# Worked example: defect formation energy, maximum gap near the Fermi level and maximum atomic spin moment of point defects in crystals that contain oxygen

We begin with a table of 8 point defects in crystals that contain oxygen, giving the defect formation energy, maximum gap near the Fermi level and maximum atomic spin moment of each as calculated with PBEsol in the program Quantum ESPRESSO.

| crystal | crystal structure | defect | defect formation energy (eV) | max. gap near the Fermi level (eV) | max. spin moment of an atom (μB) |
|---|---|---|---|---|---|
| CaMgO2 | R-3m | Mg vacancy, cell of 27 atoms | 8.16 | 4.6 | 0.22 |
| La2O3 | P-3m1 | La vacancy, cell of 29 atoms | 12.66 | 3.9 | 0.29 |
| ZrO2 | Pca2_1 | Zr vacancy, cell of 23 atoms | 5.66 | 3.5 | 0.65 |
| LiTaGeO5 | C2/c | Ta vacancy, cell of 31 atoms | 19.52 | 2.8 | 0.72 |
| TiSi3O8 | C2/m | H interstitial, cell of 37 atoms | 0.82 | 2.1 | 0.25 |
| Sr2LaRuO6 | R-3 | La-on-Sr antisite, cell of 30 atoms | -1.70 | 1.6 | 1.39 |
| Zn2GeO4 | I-42d | Ge vacancy, cell of 27 atoms | 11.21 | 1.4 | 0.66 |
| HfTi2VO8 | P2/m | O interstitial, cell of 25 atoms | 1.40 | 1.1 | 0.74 |

Crystals with a larger maximum gap near the Fermi level tend, on the whole, to have a smaller maximum atomic spin moment. This does not hold for every pair. Although the maximum gap near the Fermi level of the Zr vacancy in ZrO2 (3.5 eV) is larger than that of the H interstitial in TiSi3O8 (2.1 eV), the maximum atomic spin moment of the Zr vacancy in ZrO2 is larger: 0.65 μB against 0.25 μB. Looking down the maximum gap near the Fermi level column, the values run from 1.1 eV for the O interstitial in HfTi2VO8 up to 4.6 eV for the Mg vacancy in CaMgO2.